**Mean nearest-neighbour distance and formation energy of crystals that contain gallium**

The table gives the mean nearest-neighbour distance and formation energy calculated for 11 crystals that contain gallium. The calculations were performed with VASP 6.6.1 at the PBEsol level. The mean atomic mass is included for reference and is derived from the chemical formula rather than from the calculations.

```
crystal             mean nearest-neighbour distance (Å)  formation energy (eV/atom)  mean atomic mass (u)
GaAs3N4 (P-4m2)                                    1.98                      0.5954                    44
AlGa2BP4 (Pm)                                      2.17                     −0.2998                    38
AlGa3As2P2 (P3m1)                                  2.38                     −0.3828                    56
AlGa5Sb3P3 (R3)                                    2.44                     −0.1709                    69
Ga2GeSe (I-42d)                                    2.45                     −0.2661                    73
Al2Ga4SbAs5 (Cm)                                   2.47                     −0.2949                    69
GaInSbP (Pmn2_1)                                   2.49                     −0.1349                    84
Ga2CuPt4Re (R-3m)                                  2.56                     −0.1085                   146
CeGa2 (P6/mmm)                                     2.69                     −0.5756                    93
LaAlGaSb3 (P3m1)                                   2.74                     −0.1784                   100
ScGaIn2Te6 (P-6m2)                                 2.82                     −0.3019                   111
```

Of all entries, ScGaIn2Te6 shows the largest mean nearest-neighbour distance (2.82 Å) and GaAs3N4 the smallest (1.98 Å). A tendency for the mean nearest-neighbour distance to be larger in crystals whose mean atomic mass is higher can be seen in the table. A deviation is observed for Ga2CuPt4Re compared with LaAlGaSb3. Its mean atomic mass is higher (146 u against 100 u), but its mean nearest-neighbour distance (2.56 Å) is smaller than that of LaAlGaSb3 (2.74 Å).